Results for crystals of space group I-42m that contain tin: transverse speed of sound and lattice parameter c

For 8 crystals of space group I-42m that contain tin I calculated the transverse speed of sound and lattice parameter c with PBEsol, using the unnamed plane-wave code, and the following table sets out the results.

| crystal | transverse speed of sound (km/s) | c (Å) |
|---|---|---|
| CdAg2SnTe4 | 1.5 | 12.793 |
| CdAu2SnTe4 | 1.4 | 12.650 |
| MgAg2SnS4 | 1.9 | 11.613 |
| MgAg2SnSe4 | 1.6 | 12.121 |
| Ag2HgSnSe4 | 1.4 | 12.122 |
| ZnGa2SnN4 | 3.6 | 9.314 |
| ZnAg2SnS4 | 2.0 | 11.879 |
| CaRu4Sn6 | 2.6 | 9.804 |

If I compare two crystals from the table, the one with the higher transverse speed of sound more often than not has the smaller lattice parameter c. Not every pair fits. For CdAg2SnTe4 and Ag2HgSnSe4 the transverse speed of sound is 1.5 km/s and 1.4 km/s, the lattice parameter c 12.793 Å and 12.122 Å, so CdAg2SnTe4 has the larger lattice parameter c in spite of its higher transverse speed of sound. The mean transverse speed of sound is 1.7 km/s for the 5 crystals that contain silver and 2.5 km/s for all others.